# Table of static permittivity, electronic permittivity and band gap: crystals that contain magnesium

The table below lists the static permittivity, electronic permittivity and band gap of 8 crystals that contain magnesium, all calculated with PBE in the unnamed plane-wave code.

```
crystal,structure,static relative permittivity,electronic relative permittivity,band gap (eV)
Na2MgC2O6,R-3,8,2.49,4.486
MgS,wurtzite,7,4.03,3.379
MgSe,wurtzite,7,4.66,2.555
MgIn2S4,spinel,13,6.24,1.751
Mg2AlIn3S8,R-3m,12,6.13,1.662
Mg2ZnCdSe4,Pm,9,5.82,1.494
MgCdTe2,Cm,10,6.77,1.362
CaMg2As2,P-3m1,16,9.03,1.267
```

A higher electronic permittivity usually goes with a smaller band gap in this table. The trend does not hold for MgIn2S4 and Mg2ZnCdSe4. Although the electronic permittivity of MgIn2S4 is higher (6.24 compared with 5.82), its band gap of 1.751 eV is larger than the 1.494 eV of Mg2ZnCdSe4. The band gap is largest for Na2MgC2O6 and smallest for CaMg2As2, with values of 4.486 eV and 1.267 eV respectively.